## Survey of elastic constant C33 and transverse speed of sound across crystals that contain copper

Calculations with MACE-MPA-0 in MACE 0.3.16 give the elastic constant C33 and transverse speed of sound of 15 crystals that contain copper. The table collects the results.

| crystal | C33 (GPa) | transverse speed of sound (km/s) |
|---|---|---|
| AlCu (NiAs type) | 239 | 3.1 |
| CoCuRu (P3m1) | 334 | 3.0 |
| Fe2NiCu (P3m1) | 267 | 2.4 |
| CuRu (P4/mmm) | 228 | 2.4 |
| Ga3CuP2Te2 (P-4m2) | 91 | 2.4 |
| NiCuPt (P3m1) | 284 | 2.3 |
| CdCu3SiSnO8 (R3m) | 130 | 2.3 |
| NiCu2Ag (P-3m1) | 195 | 2.1 |
| Al2CuAg (P4/mmm) | 109 | 1.9 |
| CuAgPt2 (P4/mmm) | 192 | 1.8 |
| AlCdCuHgSe4 (I-4) | 58 | 1.7 |
| Cu2SnBi (P-6m2) | 99 | 1.5 |
| CaCu2SnSe4 (I-42m) | 49 | 1.4 |
| Th2Cu (I4/mcm) | 84 | 1.4 |
| NaCu3SO (R3m) | 62 | 1.1 |

The transverse speed of sound reaches its maximum for AlCu and its minimum for NaCu3SO. The two values are 3.1 km/s and 1.1 km/s. Crystals with a higher elastic constant C33 tend to have a higher transverse speed of sound as well. The rule is not strict. Compare NiCu2Ag and Ga3CuP2Te2. The elastic constant C33 of NiCu2Ag is higher, at 195 GPa against 91 GPa. Yet its transverse speed of sound is lower: 2.1 km/s against 2.4 km/s. NiCuPt is a further exception. Its elastic constant C33 is higher than that of CuRu, 284 GPa against 228 GPa. Yet its transverse speed of sound is lower, 2.3 km/s against 2.4 km/s.